## Band gaps in crystals of space group Pm that contain sulfur

For this comparison I took 11 crystals of space group Pm that contain sulfur and calculated their band gaps with HSE06, using VASP. I used crystal structures that had already been relaxed with PBEsol. I include the mean atomic mass for reference. It depends only on the formula.

```
crystal       band gap (eV)  mean atomic mass (u)
MgMnCd2S4               2.5                    54
In4Te3S                 0.0                   109
ZnCd3Te2SeS             1.4                    96
ZnHgS2O8                4.1                    38
CdGeS2                  0.0                    62
AlIn3S4                 2.1                    62
Cd4TeSe2S               1.4                    96
Zn3CdS4                 3.0                    55
Zn6Be2TeSeS6            2.0                    51
Pt4Te2Se3S3             0.0                   114
MgZnCd2TeS3             2.2                    67
```

If I separate the 5 crystals that contain zinc from the others, their mean band gap comes to 2.5 eV, compared with 1.0 eV. I see a general tendency for the mean atomic mass to be lower when the band gap is larger. It is a tendency, not a law. ZnCd3Te2SeS and CdGeS2 break the pattern. With 1.4 eV, ZnCd3Te2SeS has the larger band gap (against 0.0 eV for CdGeS2), while its mean atomic mass of 96 u is higher than the 62 u of CdGeS2.